We calculated minimum direct gap and bulk modulus for 6 crystals that contain caesium. The method was PBEsol+D3. The program was GPAW 26.7.0. The results are listed below.

```
crystal                     minimum direct gap (eV)  bulk modulus (GPa)
CsNa2Bi (Heusler)                               0.2                17.4
CsNa2Sb (Heusler)                               0.9                19.6
CsNa2As (Heusler)                               0.7                20.2
CsGeBr3 (cubic perovskite)                      0.2                30.5
CsCdBr3 (cubic perovskite)                      1.2                34.2
CsZnCl3 (cubic perovskite)                      1.7                44.4
```

The bulk modulus ranges from 17.4 GPa for CsNa2Bi to 44.4 GPa for CsZnCl3. The minimum direct gaps mostly follow the bulk moduli. A crystal with a higher bulk modulus usually has a larger minimum direct gap. CsGeBr3 and CsNa2Sb run against this tendency. The bulk modulus of CsGeBr3 is higher, at 30.5 GPa against 19.6 GPa. Yet its minimum direct gap is smaller, at 0.2 eV against 0.9 eV. The 3 crystals that contain sodium have a mean bulk modulus of 19.1 GPa. The others have a mean of 36.4 GPa. The series CsNa2As 20.2 GPa, CsNa2Sb 19.6 GPa, CsNa2Bi 17.4 GPa replaces one element by the next one down its group. Each step lowers the bulk modulus.